The table below lists band gap and mean nearest-neighbour distance for 12 crystals that contain sulfur, all calculated with r2SCAN in VASP.

```
crystal      structure  band gap (eV)  mean nearest-neighbour distance (Å)
Sn4Te2SeS       P4/mmm           0.00                                3.083
CdSn4Te3S2        I4mm           0.00                                2.857
Na4SrCS          P-6m2           0.00                                2.704
Hg5Te2Se2S        Imm2           0.00                                2.697
Sr2S3           I4_1md           1.65                                2.621
Zr3HfSe7S           C2           0.51                                2.607
Mg3Zn2Cd3S8       C2/m           1.27                                2.598
ZrSnS4           I-4m2           1.18                                2.531
ZrTiS4            R-3m           0.00                                2.497
Na2SrGeS4        I-42m           2.95                                2.448
AgHgAsS3            Cc           1.49                                2.344
Al5CuS8          F-43m           1.78                                2.303
```

A mean band gap of 0.00 eV holds for the 3 crystals that contain tellurium. For the remaining crystals it is 1.20 eV. In most cases, a crystal whose mean nearest-neighbour distance is larger has a smaller band gap. Sr2S3 runs against this tendency: its mean nearest-neighbour distance of 2.621 Å is larger than that of ZrTiS4 (2.497 Å), yet its band gap, 1.65 eV, is larger than the 0.00 eV of ZrTiS4.